**Calculated Fermi velocity, minimum optical phonon frequency and maximum zone-centre phonon frequency without LO shift of crystals that contain copper**

The following table gives calculated values for 11 crystals that contain copper. The Fermi velocity, minimum optical phonon frequency and maximum zone-centre phonon frequency without LO shift were computed with PBEsol, and all runs were performed with VASP.

| crystal | structure | mean Fermi velocity (×10⁵ m/s) | min. optical phonon at Γ (cm⁻¹) | max. phonon at Γ, no LO shift (cm⁻¹) |
|---|---|---|---|---|
| AlCu2Pt | I-4m2 | 7.92 | 112 | 291.08 |
| CuPd2Ge | Heusler | 7.32 | 132 | 196.12 |
| NbCu3 | Cu3Au type | 2.04 | 89 | 196.53 |
| AlCoCu | Pmmm | 4.64 | 118 | 428.56 |
| ScHfCu2 | P4/mmm | 2.56 | 108 | 219.93 |
| ZnCuO2 | R3m | 2.38 | 75 | 484.74 |
| LiAl2Cu | Heusler | 8.83 | 188 | 429.83 |
| Cu2Ru | CdI2 type | 4.34 | 108 | 244.89 |
| Cu2AuSn | F-43m | 10.99 | 95 | 152.14 |
| CuAgN | P-6m2 | 5.25 | 99 | 548.52 |
| TiCu2Pt | Heusler | 2.87 | 158 | 248.49 |

At the upper end of the range, CuAgN reaches a maximum zone-centre phonon frequency without LO shift of 548.52 cm⁻¹. At the lower end stands Cu2AuSn, with 152.14 cm⁻¹. A comparison of Fermi velocity and maximum zone-centre phonon frequency without LO shift across the table reveals no clear trend.